Values of band gap, volume per atom and Fermi velocity were calculated for 7 crystals that contain cadmium using PBEsol in the unnamed code and are tabulated here. Measured band gaps are usually larger than those calculated with PBEsol.

| crystal | band gap (eV) | volume per atom (Å³) | mean Fermi velocity (×10⁵ m/s) |
|---|---|---|---|
| CdCu (CsCl type) | 0.00 | 15.296 | 14.0 |
| Cd2AgAu (Pmm2) | 0.00 | 18.154 | 13.3 |
| MgCd (CsCl type) | 0.00 | 20.590 | 12.5 |
| NbCd3 (Cu3Au type) | 0.00 | 18.934 | 4.8 |
| SrCdGe (P-6m2) | 0.00 | 26.956 | 4.2 |
| Ti2Cd (I4/mmm) | 0.00 | 17.614 | 2.9 |
| ScVCd (I4mm) | 0.00 | 17.987 | 2.5 |

The volume per atom ranges from 15.296 Å³ for CdCu to 26.956 Å³ for SrCdGe. Sorting by Fermi velocity does not produce any recognizable order in the volume per atom.